# Table of gap between filled and empty levels, defect formation energy and outward shift of the neighbours for point defects in crystals that contain tellurium

All values in the table below are results of calculations with PBE in VASP 6.6.1. They give the gap between filled and empty levels, defect formation energy and outward shift of the neighbours of 9 point defects in crystals that contain tellurium.

| crystal | crystal structure | defect | gap between filled and empty levels (eV) | defect formation energy (eV) | mean outward shift of neighbours (Å) |
|---|---|---|---|---|---|
| Cu2HgSiTe4 | I-42m | Hg vacancy, cell of 31 atoms | 0.000 | 0.8 | -0.239 |
| ZnCdHgTe3 | Imm2 | Zn-on-Cd antisite, cell of 30 atoms | 0.108 | 0.0 | -0.147 |
| CdHgTeSe | R3m | Se-on-Te antisite, cell of 28 atoms | 0.000 | -0.2 | -0.121 |
| BiSb3Te3Se3 | P1 | Te vacancy (next to 1 Bi and 2 Sb), cell of 29 atoms | 0.209 | 1.2 | -0.065 |
| Sb2As2Te5Se | Cm | Te vacancy (site 3 of 5), cell of 29 atoms | 0.222 | 1.2 | -0.048 |
| Hg6TeSe2S3 | P3m1 | Hg vacancy (site 5 of 6), cell of 35 atoms | 0.000 | 2.1 | -0.021 |
| Sb6Te8Se | Cm | Sb vacancy (site 1 of 6), cell of 29 atoms | 0.000 | 1.7 | 0.002 |
| Cd6Te2SeS3 | P3m1 | S vacancy (site 3 of 3), cell of 35 atoms | 0.270 | 2.4 | 0.050 |
| Mn6TeSe5 | R32 | Se vacancy (site 2 of 2), cell of 23 atoms | 0.000 | 3.1 | 0.230 |

Crystals with a higher defect formation energy tend to have a larger outward shift of the neighbours as well. A counterexample is provided by the Hg vacancy in Cu2HgSiTe4 and the Se-on-Te antisite in CdHgTeSe. The defect formation energy is 0.8 eV for the Hg vacancy in Cu2HgSiTe4 and -0.2 eV for the Se-on-Te antisite in CdHgTeSe, so that of the Hg vacancy in Cu2HgSiTe4 is higher. The outward shift of the neighbours is -0.239 Å for the Hg vacancy in Cu2HgSiTe4 and -0.121 Å for the Se-on-Te antisite in CdHgTeSe, so that of the Hg vacancy in Cu2HgSiTe4 is smaller. Averaged over the 4 crystals that contain mercury, the outward shift of the neighbours is -0.132 Å, compared with 0.034 Å for the others.